Mean nearest-neighbour distance and lattice parameter c computed for a set of crystals of space group Pmc2_1 that contain phosphorus

Below are calculated mean nearest-neighbour distance and lattice parameter c for 7 crystals of space group Pmc2_1 that contain phosphorus. The method throughout is SevenNet-l3i5, and the code is SevenNet 0.13.0. We list the mean atomic mass for reference only, since it comes from the formula and not from the calculations.

| crystal | mean nearest-neighbour distance (Å) | c (Å) | mean atomic mass (u) |
|---|---|---|---|
| AlGaPN | 2.0434 | 5.718 | 35.4 |
| GaAlP2 | 2.3761 | 6.376 | 39.7 |
| Fe2SiP | 2.2702 | 5.271 | 42.7 |
| AlInP2 | 2.4360 | 6.640 | 50.9 |
| Ru2SiP | 2.3533 | 5.611 | 65.3 |
| In2PN | 2.2914 | 6.313 | 68.7 |
| Ru2AsP | 2.3092 | 5.720 | 77.0 |

The lattice parameter c ranges from 5.271 Å for Fe2SiP up to 6.640 Å for AlInP2. On the whole, the mean nearest-neighbour distance goes up as the lattice parameter c goes up. Expect some exceptions.

For In2PN and Ru2SiP the rule breaks down. The lattice parameter c is 6.313 Å for In2PN and 5.611 Å for Ru2SiP, while the mean nearest-neighbour distance is 2.2914 Å for In2PN and 2.3533 Å for Ru2SiP, so the mean nearest-neighbour distance of In2PN is smaller. If we take only the 3 crystals that contain aluminium, the lattice parameter c averages 6.245 Å. Over the remaining crystals it averages 5.729 Å.